The table below lists the work function and density of states near the Fermi level of 6 films with (11-20) faces, calculated at the LDA+SOC level with GPAW. All structures were first relaxed at the PBEsol level.

\begin{tabular}{lrrrr}
\hline
crystal & crystal structure & film & work function (eV) & DOS within 0.2 eV of the Fermi level (states/eV per atom) \\
\hline
HfSe(11-20) & – & 9 Å, Se at the surface & 3.84 & 0.65 \\
Hf5Te2Se3(11-20) & – & 9 Å, Te at the surface & 3.92 & 0.66 \\
Al5In2Cu7(11-20) & – & 10 Å, In at the surface & 4.43 & 0.39 \\
Al5Ga2Cu7(11-20) & – & 10 Å, Ga at the surface & 4.51 & 0.30 \\
WN(11-20) & WC type & 8.5 Å & 4.78 & 0.52 \\
TaB2(11-20) & P6/mmm & 9.3 Å & 5.04 & 0.28 \\
\hline
\end{tabular}

Hf5Te2Se3(11-20) shows the highest density of states near the Fermi level in the table, at 0.66 states/eV per atom, whilst TaB2(11-20) shows the lowest, at 0.28 states/eV per atom. There is a general tendency for the work function to be smaller where the density of states near the Fermi level is higher. Compare Hf5Te2Se3(11-20) with HfSe(11-20): density of states near the Fermi level 0.66 states/eV per atom against 0.65 states/eV per atom, work function 3.92 eV against 3.84 eV. Here the higher density of states near the Fermi level comes with a larger work function, contrary to the tendency.